The values in the table are computed ones: the minimum direct gaps of 21 crystals that contain sodium, from WC runs in GPAW 26.7.0. We did not relax the structures with the same method. They had been relaxed with PBE before these calculations. The mean atomic mass is not a calculated property here. It is taken straight from the composition given by the formula. Whether a given crystal can be made is outside what these calculations reveal, and a few of those listed exist only on paper.

```
crystal              mean atomic mass (u)  minimum direct gap (eV)
Na3NbO8 (I-42m)                     24.16                    2.763
K3NaLi4S4 (P-43m)                   24.69                    2.621
NaLiAs2F12 (R-3m)                   25.48                    4.844
K2NaScF6 (P4/mmm)                   26.01                    4.941
BaNa2MgPNO8 (P3)                    27.18                    4.553
NaNbO3 (R3c)                        32.78                    2.785
NaNbO3 (R-3)                        32.78                    4.043
NaNbO3 (Cmcm)                       32.78                    1.726
Rb3NaLi4S4 (P-43m)                  36.28                    2.180
NaLiTaNbO6 (C2)                     39.98                    3.902
NaLi4Ag3S4 (P-43m)                  41.88                    0.917
NaLiBi2F12 (R-3m)                   42.24                    2.627
NaZrTiBiO6 (Cm)                     46.71                    3.131
KNaSe (Pnma)                        47.02                    1.938
NaLiIr2O4 (P2/m)                    59.80                    1.370
NaAuO2 (C2/m)                       62.99                    1.482
NaBiO2 (P6_3/mmc)                   65.99                    1.803
NaLi4Tl3S4 (P-43m)                  66.01                    1.337
Na2Pb6BiSbO12 (R-3)                 82.36                    1.193
NaSbTeSe (R3m)                      87.83                    1.133
NaBiTeSe (R3m)                     109.64                    1.231
```

- If you compare two crystals from the table, the one with the larger minimum direct gap usually has the lower mean atomic mass.
- Compare NaZrTiBiO6 with NaNbO3 (Cmcm). Although NaZrTiBiO6 has a larger minimum direct gap (3.131 eV versus 1.726 eV), its mean atomic mass is higher (46.71 u versus 32.78 u).
- Averaged over the 3 crystals that contain fluorine, the minimum direct gap is 4.137 eV. For the remaining crystals the average is 2.228 eV.
- The minimum direct gap spans the range from 0.917 eV for NaLi4Ag3S4 to 4.941 eV for K2NaScF6.